**Band gap, maximum zone-centre phonon frequency without LO shift and volume per atom computed for a set of crystals that contain selenium**

We report the band gap, maximum zone-centre phonon frequency without LO shift and volume per atom of 12 crystals that contain selenium. All values were computed with PBE in VASP.

```
crystal,band gap (eV),"max. phonon at Γ, no LO shift (cm⁻¹)",volume per atom (Å³)
VTl3Se4 (I-43m),1.56,361,30.9
CaZn3Se4 (Amm2),1.28,253,27.7
Rb5CuSe3 (P-62m),0.37,165,41.4
SnPbTeSe (R3m),0.25,122,31.6
Li2ZnSeO (P4/mmm),0.18,490,12.9
Bi4TeSeO4 (C2/m),0.00,400,20.0
Hg2SeS (P-4m2),0.00,209,28.9
HgSe2 (Pa-3),0.00,252,27.0
GaInTeSe (Ima2),0.00,244,29.2
RhSe2 (Pa-3),0.00,216,18.8
CdHgTeSe (P3m1),0.00,149,33.4
FeCuSe2 (P3m1),0.00,263,21.6
```

At 41.4 Å³, Rb5CuSe3 shows the largest volume per atom of the set. Li2ZnSeO shows the smallest, with 12.9 Å³. In most cases, the crystals with a larger volume per atom have a lower maximum zone-centre phonon frequency without LO shift. VTl3Se4 and RhSe2 form an exception. VTl3Se4 leads in volume per atom, with 30.9 Å³ against 18.8 Å³. Its maximum zone-centre phonon frequency without LO shift is higher nonetheless, with 361 cm⁻¹ against 216 cm⁻¹.

With PBE, volumes tend to come out slightly larger than measured, and densities slightly too low.